### Volume per atom, maximum zone-centre phonon frequency without LO shift and minimum optical phonon frequency of crystals that contain yttrium

This table lists the volume per atom, maximum zone-centre phonon frequency without LO shift and minimum optical phonon frequency of 17 crystals that contain yttrium, calculated with CHGNet 0.3.0 in the chgnet package.

| crystal | structure | volume per atom (Å³) | max. phonon at Γ, no LO shift (cm⁻¹) | min. optical phonon at Γ (cm⁻¹) |
|---|---|---|---|---|
| YCo2 | cubic Laves | 15.3 | 135.7 | 63 |
| YB6 | Pm-3m | 9.9 | 1428.9 | −146 |
| La2YAlO6 | R-3 | 13.3 | 663.6 | 68 |
| CsYWMoO8 | P3m1 | 22.8 | 928.7 | 24 |
| LaYV2O6 | P4/mmm | 12.1 | 570.4 | −208 |
| YSn3 | Cu3Au type | 26.2 | 59.4 | −34 |
| YPtSb | half-Heusler | 24.2 | 113.0 | 99 |
| Y2ZnNiO6 | R-3 | 11.1 | 700.6 | 129 |
| YPtBi | half-Heusler | 25.8 | 106.5 | 73 |
| La2YAlO6 | P4/mmm | 13.7 | 829.9 | −268 |
| Y2MnFeO6 | P4/mmm | 11.6 | 780.5 | −241 |
| Y2O3 | P-3m1 | 13.9 | 481.7 | 117 |
| YTaO4 | P2/c | 12.7 | 797.4 | 101 |
| NaYAsBr | P4/mmm | 25.4 | 132.7 | 48 |
| YPt2 | cubic Laves | 19.1 | 186.7 | −39 |
| YIn3 | Cu3Au type | 25.2 | 70.2 | 20 |
| YAlBi2O6 | P4/mmm | 13.7 | 807.0 | −316 |

Values of the volume per atom lie between 9.9 Å³, for YB6, and 26.2 Å³, for YSn3. Across the table, the maximum zone-centre phonon frequency without LO shift mostly falls as the volume per atom rises, though not in every case. The tendency does not hold for CsYWMoO8 and LaYV2O6. Although the volume per atom of CsYWMoO8 is larger (22.8 Å³ compared with 12.1 Å³), its maximum zone-centre phonon frequency without LO shift, 928.7 cm⁻¹, is higher than that of LaYV2O6, 570.4 cm⁻¹. The 9 crystals that contain oxygen have a mean volume per atom of 13.9 Å³, compared with 21.4 Å³ for the others.

Where a phonon frequency in the table is negative, it should be read as an imaginary frequency. This indicates that the structure is unstable in the form considered.